We calculated the maximum shift of a host atom and density of states near the Fermi level of 9 arsenic vacancies with r2SCAN, using VASP, and the results are collected in the table.

| crystal | crystal structure | defect | max. shift of a host atom (Å) | DOS within 0.4 eV of the Fermi level (states/eV per atom) |
|---|---|---|---|---|
| Ga2AsN | R3m | As vacancy, cell of 27 atoms | 0.45 | 0.1 |
| ZrAs2 | Pnma | As vacancy (8-fold site), cell of 23 atoms | 0.19 | 0.2 |
| ScAs | rock salt | As vacancy, cell of 31 atoms | 0.06 | 0.2 |
| Ag3As | P6_3/mmc | As vacancy, cell of 23 atoms | 0.06 | 0.3 |
| TaNb5As6 | P-6m2 | As vacancy (site 3 of 3), cell of 35 atoms | 0.04 | 0.3 |
| AlInSbAs | R3m | As vacancy, cell of 27 atoms | 1.62 | 0.4 |
| SnAs | rock salt | As vacancy, cell of 31 atoms | 0.04 | 0.4 |
| Mo5As4 | I4/m | As vacancy, cell of 26 atoms | 0.11 | 0.5 |
| Ti4As3 | I-43d | As vacancy, cell of 27 atoms | 0.14 | 0.7 |

If we set the density of states near the Fermi level against the maximum shift of a host atom, no clear pattern emerges for these crystals.